The workflow computed band gaps for 16 crystals of three elements. It used r2SCAN as the method and Quantum ESPRESSO as the program. The results are collected in the following table. The calculations start from structures that had already been relaxed with PBE. The mean atomic mass is not a calculated result. It follows directly from the chemical formula.

| crystal | band gap (eV) | mean atomic mass (u) |
|---|---|---|
| NbAlO4 (P-4m2) | 2.6 | 30.6 |
| PdCu3N (Pm-3m) | 0.0 | 62.2 |
| ZrMoS5 (Pm) | 0.0 | 49.6 |
| Cs2NiF6 (Fm-3m) | 2.0 | 48.7 |
| CaAgP (P-62m) | 0.0 | 59.6 |
| CdZnS2 (P3m1) | 1.7 | 60.5 |
| PtIrW2 (Pmm2) | 0.0 | 188.7 |
| Sc5AlN6 (P31m) | 1.2 | 28.0 |
| MgZnO2 (Pmn2_1) | 2.3 | 30.4 |
| YNbO4 (P-4m2) | 2.1 | 41.0 |
| SrTiO3 (Amm2) | 2.5 | 36.7 |
| TiTaSi2 (Pmmm) | 0.0 | 71.2 |
| Zr2SN2 (P6_3/mmc) | 0.9 | 48.5 |
| LiCuO (Cmme) | 1.4 | 28.8 |
| Al2Ni3Ag3 (Pmm2) | 0.0 | 69.2 |
| TaVO4 (Cmmm) | 0.0 | 49.3 |

Cs2NiF6 and Zr2SN2 stand close together in mean atomic mass, at 48.7 u and 48.5 u. In band gap they are clearly apart, at 2.0 eV and 0.9 eV. Crystals with a higher mean atomic mass mostly have a smaller band gap. YNbO4 and Sc5AlN6 are an example of an exception. Although the mean atomic mass of YNbO4 is higher, at 41.0 u against 28.0 u, its band gap is larger, at 2.1 eV against 1.2 eV. A further exception concerns CdZnS2 and Zr2SN2. Of the two, CdZnS2 has the higher mean atomic mass: 60.5 u compared with 48.5 u. Yet the band gap of CdZnS2 is larger than that of Zr2SN2: 1.7 eV compared with 0.9 eV. The 6 crystals that contain oxygen have a mean band gap of 1.8 eV. The other crystals have a mean band gap of 0.6 eV.